**Calculated values of net spin moment per atom, density of states near the Fermi level and degree of spin polarisation near the Fermi level for crystals that contain tellurium**

The table below gives the net spin moment per atom, density of states near the Fermi level and degree of spin polarisation near the Fermi level for 7 crystals that contain tellurium. All values were obtained from vdW-DF-cx calculations carried out in SIESTA 5.4.2. Structural relaxation had been carried out separately with rev-vdW-DF2 before the properties were computed.

```
crystal           net moment per atom (μB)  DOS within 0.2 eV of the Fermi level (states/eV per atom)  degree of spin polarisation (%)
VWTe3Se (P3m1)                       0.137                                                       0.29                            46.29
CrMoTe4 (P-6m2)                      0.341                                                       0.38                            77.99
CrTeSe (P3m1)                        0.790                                                       0.51                            52.93
MnPtTeS (R3m)                        0.798                                                       0.43                            55.05
CrPtTeS (R3m)                        0.597                                                       0.48                            63.88
VMoTe2Se2 (P3m1)                     0.138                                                       0.26                            41.16
VMoTe4 (P-6m2)                       0.151                                                       0.25                            30.14
```

Values of the degree of spin polarisation near the Fermi level span the interval between 30.14 %, found for VMoTe4, and 77.99 %, found for CrMoTe4. For the majority of entries, a crystal whose degree of spin polarisation near the Fermi level is higher than that of another also has a higher density of states near the Fermi level.

This trend is not without exceptions. CrMoTe4 has a higher degree of spin polarisation near the Fermi level than CrTeSe (77.99 % against 52.93 %), yet its density of states near the Fermi level is lower (0.38 states/eV per atom against 0.51 states/eV per atom). For the 3 crystals that contain vanadium, we obtain a mean degree of spin polarisation near the Fermi level of 39.20 %, while the rest average 62.46 %.